Calculated Poisson's ratio, Young's modulus and bulk modulus for crystals that contain antimony

For 12 crystals that contain antimony, the table gives the Poisson's ratio, Young's modulus and bulk modulus as calculated in VASP 6.6.1 at the PBEsol level.

| crystal | structure | Poisson's ratio | Young's modulus (GPa) | bulk modulus (GPa) |
|---|---|---|---|---|
| TaSbO5 | Cmcm | 0.33 | 206.0 | 205.54 |
| Al3Ga3Sb2As3P | Cm | 0.26 | 96.0 | 66.50 |
| Al4Ga2Sb3As2P | Pm | 0.27 | 87.8 | 62.89 |
| Al2SbAs | C222 | 0.27 | 84.8 | 61.80 |
| Al2In2SbAs2P | Amm2 | 0.29 | 78.1 | 60.76 |
| AlIn3SbAsP2 | Cm | 0.29 | 75.1 | 60.15 |
| GaIn2SbAs2 | Cm | 0.28 | 70.5 | 53.78 |
| Al2InSb2As | I-4m2 | 0.28 | 70.5 | 54.58 |
| Ga2InSb2As | I-4m2 | 0.28 | 69.4 | 52.15 |
| In4SbAs3 | P3m1 | 0.31 | 59.7 | 51.12 |
| Mg6Sb3As | Cm | 0.36 | 39.4 | 46.78 |
| Cs5Sr2Sb3 | I4/mmm | 0.26 | 22.2 | 15.54 |

The bulk modulus is highest for TaSbO5, at 205.54 GPa, and lowest for Cs5Sr2Sb3, at 15.54 GPa. Compared pair by pair, the crystal whose Young's modulus is higher usually has the higher bulk modulus too.